Density of states near the Fermi level, distance to the site's neighbours and change in volume per atom across point defects in crystals that contain tin

Listed here are 10 point defects in crystals that contain tin together with their density of states near the Fermi level, distance to the site's neighbours and change in volume per atom, each obtained from an r2SCAN calculation in VASP.

\begin{tabular}{lrrrrr}
\hline
crystal & crystal structure & defect & DOS within 0.4 eV of the Fermi level (states/eV per atom) & mean distance to neighbours (Å) & change in volume (\%) \\
\hline
Ge3Sn2C & P3m1 & N-doped, cell of 24 atoms & 0.2 & 1.95 & 0.510 \\
Si3Sn2C & P3m1 & Co-doped, cell of 24 atoms & 0.3 & 2.37 & -2.673 \\
SiGe2Sn & P3m1 & 25\% As, +2\% biaxial strain in the (0001) plane & 0.3 & 2.63 & 0.602 \\
Cu3Sn2Bi & P-3m1 & 25\% As & 0.4 & 2.68 & -2.374 \\
Ni3Cu3Sn2 & Pm & 25\% Cd & 0.5 & 2.68 & -0.357 \\
Si2GeSn & P3m1 & 25\% In & 0.1 & 2.76 & 5.324 \\
GeSn & P3m1 & Pb-doped, cell of 24 atoms & 0.1 & 2.83 & 2.626 \\
CuAg2Pd3Sn2 & Pmm2 & 25\% As & 0.4 & 2.83 & -1.144 \\
SiGeSn2 & P3m1 & 6.25\% Bi & 0.2 & 2.88 & 0.884 \\
GeSnPb2 & R3m & 14.3\% Sb & 0.2 & 2.99 & 1.918 \\
\hline
\end{tabular}

There is a broad tendency for the density of states near the Fermi level to move opposite to the change in volume per atom, so that a larger change in volume per atom mostly comes with a lower density of states near the Fermi level. Compare Ni3Cu3Sn2 with 25% Cd with Co-doped Si3Sn2C. The former has the larger change in volume per atom, -0.357 % against -2.673 %, but its density of states near the Fermi level is higher, 0.5 states/eV per atom against 0.3 states/eV per atom.

Separating out the 6 crystals that contain germanium gives a mean change in volume per atom of 1.977 % for that group and -1.637 % for the remainder. Of the crystals in the table, Si2GeSn with 25% In has the largest change in volume per atom, at 5.324 %, and Co-doped Si3Sn2C has the smallest, at -2.673 %.